This table collects calculated band gaps for 10 crystals of space group P6_3/mmc that contain silver. The method throughout is PBE, and the program is ABINIT. All structures were first relaxed with PBEsol. Only then were the listed properties calculated, with a different method. The mean atomic mass listed here follows from the formula alone and is not an output of the calculations.

| crystal | mean atomic mass (u) | band gap (eV) |
|---|---|---|
| YAgO2 | 57.2 | 2.68 |
| ScAgO2 | 46.2 | 2.30 |
| AlAgO2 | 41.7 | 1.61 |
| GaAgO2 | 52.4 | 0.75 |
| InAgO2 | 63.7 | 0.36 |
| Ag | 107.9 | 0.00 |
| AgGeB | 63.8 | 0.00 |
| AgSiB | 48.9 | 0.00 |
| AgPbB | 108.6 | 0.00 |
| AgSnB | 79.1 | 0.00 |

For the 5 crystals that contain oxygen, the mean band gap comes to 1.54 eV. The remaining crystals give a mean of 0.00 eV. Broadly, the mean atomic mass moves against the band gap: a larger band gap mostly goes with a lower mean atomic mass. Compare InAgO2 with AgSiB: the band gap of InAgO2 is larger (0.36 eV against 0.00 eV), while its mean atomic mass is higher (63.7 u against 48.9 u). This runs against the tendency.